## Calculated mean nearest-neighbour distance, maximum zone-centre phonon frequency without LO shift and density of crystals that contain oxygen

I calculated the mean nearest-neighbour distance, maximum zone-centre phonon frequency without LO shift and density for 16 crystals that contain oxygen with rigid-ion Morse, using LAMMPS 22 Jul 2025, and list the results below.

| crystal | mean nearest-neighbour distance (Å) | max. phonon at Γ, no LO shift (cm⁻¹) | density (g/cm³) |
|---|---|---|---|
| LiScO2 (P-6m2) | 2.0681 | 749.7 | 3.0 |
| Si3Sn2O10 (Imm2) | 1.6677 | 988.8 | 1.9 |
| MgZn3O4 (I-42m) | 1.9656 | 623.2 | 5.0 |
| MgZn4O5 (R-3m) | 2.0891 | 719.9 | 6.6 |
| Zr2GeO6 (Immm) | 2.1231 | 886.5 | 6.2 |
| TiZnO3 (R-3) | 1.9222 | 798.8 | 5.2 |
| MgZnSn4O10 (Amm2) | 1.9925 | 833.8 | 5.8 |
| MgTiO3 (I4/mcm) | 1.9832 | 944.6 | 3.8 |
| TiGeO4 (Cmmm) | 1.9065 | 928.6 | 5.1 |
| Mg2ZrO4 (spinel) | 2.0403 | 906.8 | 4.0 |
| BaLi2O2 (I4_1/amd) | 2.0505 | 960.5 | 3.7 |
| CaZn3O4 (R-3m) | 2.1410 | 690.5 | 6.2 |
| SrCaZr2O6 (I-42m) | 2.1840 | 950.3 | 4.9 |
| Sc2ZnSiO6 (P-6m2) | 1.8672 | 985.3 | 4.2 |
| ZrSi2GeO8 (R3m) | 1.6505 | 1163.0 | 2.2 |
| MgZn4O5 (Cm) | 1.9648 | 652.2 | 5.2 |

Where the maximum zone-centre phonon frequency without LO shift is higher, the density tends to be lower. The tendency does not hold for Zr2GeO6 and MgZn3O4. Although Zr2GeO6 has the higher maximum zone-centre phonon frequency without LO shift, 886.5 cm⁻¹ compared with 623.2 cm⁻¹, its density of 6.2 g/cm³ is higher than the 5.0 g/cm³ of MgZn3O4. Taking only the 3 crystals that contain silicon, the mean maximum zone-centre phonon frequency without LO shift is 1045.7 cm⁻¹, compared with 818.9 cm⁻¹ for all other entries.